Calculated volume per atom and density of elemental crystals

Calculated values of the volume per atom and density are reported here for 14 elemental crystals. All calculations were carried out in VASP at the PBE level.

```
crystal,volume per atom (Å³),density (g/cm³)
Be (R-3),8.8,1.7
Cs (Pbcm),124.8,1.8
P (P6_122),24.3,2.1
B (P4_3),7.9,2.3
B (Ia-3d),7.8,2.3
Zn (P4/mmm),18.3,5.9
Zn (Cmmm),18.0,6.0
Zn (Fm-3m),17.4,6.3
Cr (Pm-3m),12.8,6.8
Yb (hcp),41.0,7.0
Co (C2/m),10.3,9.5
Rh (R-3c),14.5,11.8
Rh (hcp),14.1,12.1
Pt (Fd-3m),16.7,19.4
```

In this set, the density and the volume per atom appear to be unrelated. The mean atomic mass in u, divided by the volume per atom in Å³ and multiplied by 1.6605, gives the density in g/cm³. The volume per atom ranges from 7.8 Å³ for B (Ia-3d) to 124.8 Å³ for Cs. With PBE, volumes are usually slightly overestimated compared with measurement, and densities are therefore slightly too low.